# Crystals that contain arsenic: band gaps

What follows is a table of 10 crystals that contain arsenic. The band gaps in it were calculated at the PBE level with FLEUR. Before these calculations, the structures had been relaxed with a different method, PBEsol. Keep in mind that the mean atomic mass comes from the formula, not from the calculations. As a rule, band gaps from PBE come out smaller than those found by measurement.

| crystal | structure | mean atomic mass (u) | band gap (eV) |
|---|---|---|---|
| Ca2ZnAs2 | I4/mmm | 59.1 | 0.21 |
| Al4SbAsP2 | Pmm2 | 45.8 | 0.54 |
| MgZn2AsP | P3m1 | 52.2 | 0.19 |
| Ca6AsPN2 | P4/mmm | 37.4 | 0.72 |
| Zn3Ge2As2O2 | I4/mmm | 58.1 | 0.00 |
| Mn2Cu2SbAs | P4mm | 72.3 | 0.00 |
| Lu4As3P | Pm-3m | 119.5 | 0.00 |
| NiAs2 | Pnnm | 69.5 | 0.00 |
| Ga3AsP2 | P-4m2 | 57.7 | 1.34 |
| SrMg2As2 | P-3m1 | 57.2 | 1.31 |

- As a rough rule, crystals with a higher mean atomic mass here tend to have a smaller band gap, though not in every case.
- Compare Ga3AsP2 with Al4SbAsP2. Although Ga3AsP2 has the higher mean atomic mass, 57.7 u against 45.8 u, its band gap of 1.34 eV is larger than that of Al4SbAsP2, 0.54 eV.
- The mean atomic mass hardly separates Zn3Ge2As2O2 (58.1 u) from Ga3AsP2 (57.7 u), but the band gap does: 0.00 eV for the first and 1.34 eV for the second.